### Volume per atom, elastic constant C44 and Poisson's ratio of crystals that contain cadmium

This data set contains 7 crystals that contain cadmium. For each, VASP 6.6.1 with PBEsol provides the calculated volume per atom, elastic constant C44 and Poisson's ratio.

\begin{tabular}{lrrrr}
\hline
crystal & structure & volume per atom (Å³) & C44 (GPa) & Poisson's ratio \\
\hline
ZnCd3Te4 & P-43m & 32.541 & 22.47 & 0.3350 \\
Cd3Te2S & P3m1 & 30.916 & 12.37 & 0.3553 \\
Li2CdGe & Heusler & 15.946 & 46.87 & 0.3020 \\
ZrCd2 & cubic Laves & 20.548 & 49.41 & 0.2941 \\
Cd5HgTe4Se2 & P3m1 & 32.367 & 11.68 & 0.3603 \\
CdCu2SiTe4 & I-42m & 27.353 & 31.12 & 0.3203 \\
LiCdF3 & cubic perovskite & 16.509 & 6.46 & 0.3814 \\
\hline
\end{tabular}

LiCdF3 shows the lowest elastic constant C44 (6.46 GPa), while ZrCd2 shows the highest (49.41 GPa). Sorting the crystals by elastic constant C44 gives exactly the reverse of their order by Poisson's ratio, without exception. The mean elastic constant C44 is 19.41 GPa among the 4 crystals that contain tellurium and 34.25 GPa among the others.